# Computed electron affinity and ionisation energy of selected films with (001) faces that contain silicon

The table below gives the electron affinity and ionisation energy of 14 films with (001) faces that contain silicon, which I calculated with r2SCAN in VASP 6.6.1. Structural relaxation was done separately, with PBEsol, before these runs.

\begin{tabular}{lrrrr}
\hline
crystal & crystal structure & film & electron affinity (eV) & ionisation energy (eV) \\
\hline
SiO2(001) & P4\_32\_12 & 8.8 Å & 4.295 & 8.45 \\
SiGe2H(001) & – & 10 Å, H-capped, H at the surface & 3.500 & 4.73 \\
IrSi(001) & P2\_13 & 4.7 Å & 4.735 & 4.85 \\
SiGe2Cl(001) & – & 10 Å, H-capped, Cl at the surface & 5.006 & 6.04 \\
Si5Se2O8(001) & – & 9 Å, Se at the surface & 3.910 & 6.77 \\
Si5S2O8(001) & – & 9 Å, S at the surface & 3.954 & 7.37 \\
Si3Ge(001) & P2/m & 13.4 Å, H-capped & 3.678 & 4.55 \\
SiGe7(001) & C2/m & 8.0 Å, H-capped & 3.219 & 4.65 \\
SiGe(001) & C2/m & 20.1 Å, H-capped & 3.773 & 4.75 \\
Si3Ge2(001) & C2/m & 16.0 Å, H-capped & 3.687 & 4.86 \\
SiGe2F(001) & – & 10 Å, H-capped, F at the surface & 6.294 & 7.24 \\
SiGeO4(001) & P-42\_1m & 11.2 Å & 5.263 & 6.78 \\
SiGe2Br(001) & – & 10 Å, H-capped, Br at the surface & 4.621 & 5.62 \\
Si(001) & diamond & 21.8 Å, H-capped & 3.944 & 4.95 \\
\hline
\end{tabular}

The electron affinity ranges from 3.219 eV for SiGe7(001) to 6.294 eV for SiGe2F(001). I see a general tendency for electron affinity and ionisation energy to increase together. IrSi(001) and Si5Se2O8(001) go against this: IrSi(001) has the larger electron affinity of the two (4.735 eV against 3.910 eV), yet its ionisation energy is lower (4.85 eV against 6.77 eV). There is a further exception in my results. For SiGe2Cl(001) I obtain an electron affinity of 5.006 eV and an ionisation energy of 6.04 eV, whereas for Si5S2O8(001) the values are 3.954 eV and 7.37 eV. So SiGe2Cl(001) has the larger electron affinity, yet its ionisation energy is lower than that of Si5S2O8(001). Si5S2O8(001) and Si(001) have nearly the same electron affinity (3.954 eV and 3.944 eV) but clearly different ionisation energy (7.37 eV and 4.95 eV).